## Crystals that contain germanium and their calculated minimum direct gap, volume per atom and density

The minimum direct gap, volume per atom and density of the 9 crystals that contain germanium in the following table are calculated values, obtained with r2SCAN+SOC as implemented in the unnamed code. The mean atomic mass needs no calculation of the crystal and is obtained from the formula alone.

| crystal | minimum direct gap (eV) | volume per atom (Å³) | mean atomic mass (u) | density (g/cm³) |
|---|---|---|---|---|
| GeO2 (Pbca) | 2.94 | 9.658 | 35 | 6.00 |
| Si11Ge (P3m1) | 1.67 | 20.352 | 32 | 2.59 |
| SrGeF6 (Fm-3m) | 7.28 | 18.595 | 34 | 3.06 |
| Si5GeC6 (P3m1) | 3.53 | 10.590 | 24 | 3.73 |
| GeC (wurtzite) | 3.29 | 11.902 | 42 | 5.90 |
| ZnGeN2 (Pna2_1) | 2.30 | 11.345 | 42 | 6.08 |
| GeO2 (P4_12_12) | 4.20 | 14.719 | 35 | 3.93 |
| HfGeO4 (I4_1/a) | 5.14 | 10.322 | 53 | 8.45 |
| IrGeP (Pmn2_1) | 0.62 | 15.915 | 99 | 10.29 |

- In general, a higher density goes along with a higher mean atomic mass in this set.
- GeO2 (Pbca) and GeC go against this: GeO2 (Pbca) has the higher density of the two (6.00 g/cm³ against 5.90 g/cm³), yet its mean atomic mass is lower (35 u against 42 u).
- Of all the crystals in the table, IrGeP shows the highest density (10.29 g/cm³) and Si11Ge the lowest (2.59 g/cm³).